## Crystals of space group I-4 that contain selenium compared by lattice parameter a, band gap and density

For 11 crystals of space group I-4 that contain selenium we tabulate the lattice parameter a, band gap and density. These are computed results, obtained with HSE06 using VASP. Bear in mind that the mean atomic mass is a property of the formula alone and not an output of the calculations.

| crystal | a (Å) | mean atomic mass (u) | band gap (eV) | density (g/cm³) |
|---|---|---|---|---|
| Al4SeC2S | 5.09 | 30.4 | 2.3 | 3.200 |
| AlGaCu2Se4 | 5.64 | 67.5 | 1.8 | 5.088 |
| MgCu2GeSe4 | 5.68 | 67.5 | 1.4 | 4.899 |
| ZnCu2GeSe4 | 5.64 | 72.6 | 1.2 | 5.455 |
| NaGa2AgSe4 | 6.26 | 73.3 | 2.1 | 4.680 |
| In4SeC2S | 5.63 | 74.3 | 1.3 | 5.797 |
| GaInCu2Se4 | 5.73 | 78.4 | 1.1 | 5.569 |
| CdCuAgSiSe4 | 5.82 | 78.5 | 1.4 | 5.380 |
| AlGaAg2Se4 | 6.02 | 78.5 | 1.9 | 5.233 |
| Cu2HgSnSe4 | 5.84 | 95.3 | 0.4 | 6.339 |
| AlGaAu2Se4 | 5.90 | 100.8 | 0.8 | 6.860 |

There is a tendency, rather than a strict rule, for a larger lattice parameter a to accompany a higher mean atomic mass. Compare NaGa2AgSe4 with CdCuAgSiSe4. The lattice parameter a is 6.26 Å for NaGa2AgSe4 and 5.82 Å for CdCuAgSiSe4, so NaGa2AgSe4 has the larger lattice parameter a, but its mean atomic mass is lower: 73.3 u against 78.5 u.